Crystals of space group R3m: maximum zone-centre phonon frequency without LO shift, bulk modulus and volume per atom

The table collects Stillinger-Weber results from LAMMPS for the maximum zone-centre phonon frequency without LO shift, bulk modulus and volume per atom of 12 crystals of space group R3m.

| crystal | max. phonon at Γ, no LO shift (cm⁻¹) | bulk modulus (GPa) | volume per atom (Å³) |
|---|---|---|---|
| Zn5Cd2S7 | 459.6 | 81.6 | 21.129 |
| ZnHg4S5 | 441.9 | 76.8 | 23.949 |
| Zn3Hg2Se4S | 408.0 | 64.4 | 24.255 |
| Zn5Cd2Se7 | 328.9 | 62.4 | 24.084 |
| Cd4HgSe4S | 357.6 | 54.6 | 27.184 |
| HgCdSe2 | 249.0 | 52.6 | 27.914 |
| Zn5Cd2Te7 | 273.3 | 50.0 | 29.881 |
| Zn2CdHgTe4 | 268.3 | 48.3 | 30.955 |
| Cd3Hg2Te3Se2 | 238.9 | 46.2 | 31.372 |
| CdHg6Te4Se3 | 206.9 | 45.9 | 31.277 |
| Cd3HgTe3Se | 234.6 | 45.0 | 32.305 |
| Cd2Hg2Te3Se | 219.5 | 44.5 | 32.341 |

A higher bulk modulus largely goes together with a smaller volume per atom, though not for every pair of crystals. Zn3Hg2Se4S departs from this trend: its bulk modulus is higher than that of Zn5Cd2Se7 (64.4 GPa against 62.4 GPa), yet its volume per atom is larger (24.255 Å³ against 24.084 Å³). The volume per atom ranges from 21.129 Å³ for Zn5Cd2S7 to 32.341 Å³ for Cd2Hg2Te3Se.